The elastic constant C33, elastic constant C12 and elastic constant C11 tabulated here were calculated for 14 crystals that contain sulfur. The calculations used PBEsol and were run in the unnamed plane-wave code.

| crystal | C33 (GPa) | C12 (GPa) | C11 (GPa) |
|---|---|---|---|
| Ti2Ni3S2 (R-3m) | 287.25 | 100.81 | 211.47 |
| Zn2SeS (P4/mmm) | 142.73 | 65.11 | 144.00 |
| ZnAlAsS (R3m) | 140.94 | 46.94 | 128.65 |
| Zn4SeS3 (P3m1) | 140.20 | 56.99 | 121.21 |
| Zn3CdSe2S2 (R3m) | 121.33 | 47.34 | 106.26 |
| Y3Sb2S (P-3m1) | 114.12 | 38.09 | 125.07 |
| ZnCd5Se3S3 (P3m1) | 96.81 | 44.97 | 86.23 |
| Cd5HgSeS5 (P31m) | 92.99 | 50.87 | 82.89 |
| Zn5Hg2Te6S (R3m) | 92.84 | 34.22 | 75.73 |
| Cd4Hg2SeS5 (P3m1) | 92.45 | 48.11 | 87.62 |
| Hg3Te2S (P3m1) | 76.22 | 34.80 | 67.21 |
| Cd5S4O (I-4m2) | 70.77 | 48.41 | 101.65 |
| Hg2SeS (I-42d) | 66.10 | 50.36 | 66.33 |
| LiIn2AgS4 (I-4) | 63.00 | 41.56 | 59.75 |

The elastic constant C11 ranges from 59.75 GPa for LiIn2AgS4 up to 211.47 GPa for Ti2Ni3S2. On balance, a higher elastic constant C33 goes with a higher elastic constant C11 in this set. Cd5HgSeS5 and Cd5S4O illustrate an exception: the elastic constant C33 of Cd5HgSeS5 (92.99 GPa) is higher than that of Cd5S4O (70.77 GPa), but the elastic constant C11 of Cd5HgSeS5 (82.89 GPa) is lower than that of Cd5S4O (101.65 GPa). A mean elastic constant C11 of 75.96 GPa is found for the 5 crystals that contain mercury, and one of 120.48 GPa for those that do not.